Using UPET with PET-OMat-S, I obtained longitudinal speed of sound, volume per atom and transverse speed of sound for 16 crystals of three elements. These are listed in the table.

| crystal | structure | longitudinal speed of sound (km/s) | volume per atom (Å³) | transverse speed of sound (km/s) |
|---|---|---|---|---|
| TaBiSe4 | Cm | 1.98 | 29.8 | 1.07 |
| CdHg4S5 | P3m1 | 3.29 | 26.8 | 1.56 |
| Ga2InP3 | Imm2 | 5.39 | 22.6 | 3.08 |
| TiSnS4 | Imma | 4.51 | 22.3 | 2.64 |
| CuPd3Sn4 | P-3m1 | 3.63 | 20.4 | 1.50 |
| TaNb4P5 | C2/m | 5.66 | 16.6 | 2.64 |
| Ta3NbAl8 | P3m1 | 5.69 | 15.8 | 3.21 |
| TiTaSi2 | Pmm2 | 4.93 | 15.4 | 2.49 |
| Hf3Ni4Si | Pm | 4.32 | 15.0 | 1.88 |
| BaSnO3 | cubic perovskite | 6.03 | 14.7 | 3.57 |
| Al3CuRu2 | Cmmm | 6.47 | 13.4 | 3.69 |
| FeNi2Pt3 | P2/m | 4.31 | 13.2 | 2.51 |
| Co6AgIr | P-6m2 | 4.84 | 12.2 | 2.51 |
| Mn3Co2Ni7 | Pmmm | 5.72 | 11.2 | 3.17 |
| AlCo5Si4 | P4/mmm | 6.25 | 11.0 | 2.75 |
| NbRuN2 | P2/m | 6.53 | 10.4 | 3.19 |

- The longitudinal speed of sound and the volume per atom tend to move in opposite directions: a higher longitudinal speed of sound usually comes with a smaller volume per atom.
- An exception is TaNb4P5: its longitudinal speed of sound (5.66 km/s) is higher than that of FeNi2Pt3 (4.31 km/s), yet its volume per atom (16.6 Å³) is larger than that of FeNi2Pt3 (13.2 Å³).
- Among the entries, 3 crystals contain cobalt. Their mean volume per atom comes to 11.5 Å³, while the remaining crystals give 18.2 Å³.
- The largest value of volume per atom in this set, 29.8 Å³, is that of TaBiSe4. The smallest, 10.4 Å³, is that of NbRuN2.